For 10 point defects in crystals that contain molybdenum, the maximum shift of a host atom and outward shift of the neighbours below were calculated with SevenNet-l3i5 using SevenNet 0.13.0.

```
crystal,crystal structure,defect,max. shift of a host atom (Å),mean outward shift of neighbours (Å)
HfMoCN,P3m1,"Hf vacancy, cell of 35 atoms",0.11,0.07
Ta2WMoP4,Amm2,"Ta vacancy (site 2 of 2), cell of 23 atoms",0.08,-0.02
RuMo,WC type,"Ru vacancy, cell of 35 atoms",0.13,-0.05
HfMo2,cubic Laves,"Mo vacancy, cell of 23 atoms",0.10,-0.10
Pt2MoSi3,Pmc2_1,"Pt vacancy (5-fold site), cell of 23 atoms",0.18,-0.07
MoO2,P4_2/mnm,"Mo vacancy, cell of 23 atoms",0.33,0.22
MoPBr,–,"P vacancy, sheet, cell of 35 atoms",0.10,0.10
AlWMo2,Heusler,"Al-on-Mo antisite, cell of 32 atoms",0.04,0.01
W2MoSi6,C222,"W vacancy, cell of 35 atoms",0.08,-0.01
Al5CuWMo,P4/mmm,"Mo-on-Cu antisite, cell of 32 atoms",0.13,0.01
```

The largest outward shift of the neighbours belongs to the Mo vacancy in MoO2 (0.22 Å), the smallest outward shift of the neighbours to the Mo vacancy in HfMo2 (−0.10 Å). Across these crystals, maximum shift of a host atom and outward shift of the neighbours vary without a clear connection.